Results for crystals that contain tin: bulk modulus, Debye temperature, shear modulus and longitudinal speed of sound

We calculated bulk modulus, Debye temperature, shear modulus and longitudinal speed of sound for 13 crystals that contain tin. All values come from PET-OMat-S calculations carried out in UPET.

| crystal | bulk modulus (GPa) | elastic Debye temperature (K) | shear modulus (GPa) | longitudinal speed of sound (km/s) |
|---|---|---|---|---|
| CdSnTeS (R3m) | 23 | 136.36 | 8 | 2.6 |
| CdAg2SnTe2Se2 (Ama2) | 36 | 125.41 | 8 | 2.9 |
| AuSnTeSe (R3m) | 55 | 143.32 | 13 | 2.9 |
| GeSnTeSe (R3m) | 29 | 184.47 | 17 | 3.0 |
| PdSnSb2 (R3m) | 50 | 115.93 | 7 | 3.1 |
| CaLaSn5Pb (Pmm2) | 47 | 178.78 | 19 | 3.2 |
| GeSnSeS (R3m) | 34 | 229.78 | 21 | 3.5 |
| Ni3AuSn4 (Pmma) | 99 | 234.95 | 33 | 3.9 |
| Sr4Ca4Ge3Sn (Pm) | 30 | 239.84 | 20 | 3.9 |
| VSn3S8 (R-3m) | 37 | 281.77 | 23 | 4.2 |
| FeCo2Sn (Heusler) | 155 | 316.74 | 46 | 4.9 |
| Si8SnC3 (Cm) | 66 | 454.49 | 38 | 6.2 |
| Ba2TiSnO6 (Fm-3m) | 145 | 512.85 | 89 | 6.4 |

In most pairs of crystals, the one with the higher Debye temperature also has the higher longitudinal speed of sound. The tendency does not hold for AuSnTeSe and PdSnSb2. Although the Debye temperature of AuSnTeSe is higher (143.32 K compared with 115.93 K), its longitudinal speed of sound of 2.9 km/s is lower than the 3.1 km/s of PdSnSb2. In longitudinal speed of sound, the table spans from CdSnTeS, at 2.6 km/s, up to Ba2TiSnO6, at 6.4 km/s.